Listed here are 9 crystals of space group P6/mmm with their mean nearest-neighbour distance, maximum zone-centre phonon frequency without LO shift and minimum optical phonon frequency. The values were calculated with PET-OMat-S, using UPET.

| crystal | mean nearest-neighbour distance (Å) | max. phonon at Γ, no LO shift (cm⁻¹) | min. optical phonon at Γ (cm⁻¹) |
|---|---|---|---|
| VP2 | 2.4691 | 233.8 | −226.62 |
| VGa2 | 2.5838 | 224.2 | 72.54 |
| CeCo3Ag2 | 2.6673 | 254.2 | −49.27 |
| LaPb2 | 3.3446 | 86.2 | −46.96 |
| Mg2Bi | 3.1230 | 227.1 | −100.02 |
| VCo6Ge6 | 2.4360 | 372.2 | −97.54 |
| MgCo6Si6 | 2.3595 | 502.5 | −107.28 |
| BaGa2 | 2.9282 | 179.2 | 63.92 |
| CaZrCo10 | 2.4765 | 321.7 | 21.13 |

As a rule, though not without exceptions, the crystals whose mean nearest-neighbour distance is larger have the lower maximum zone-centre phonon frequency without LO shift. One exception is CeCo3Ag2: its mean nearest-neighbour distance of 2.6673 Å is larger than the 2.4691 Å of VP2, but its maximum zone-centre phonon frequency without LO shift, 254.2 cm⁻¹, is higher than that of VP2, 233.8 cm⁻¹. An imaginary phonon frequency is listed here as a negative number. Its presence shows that the structure, as given, is not stable.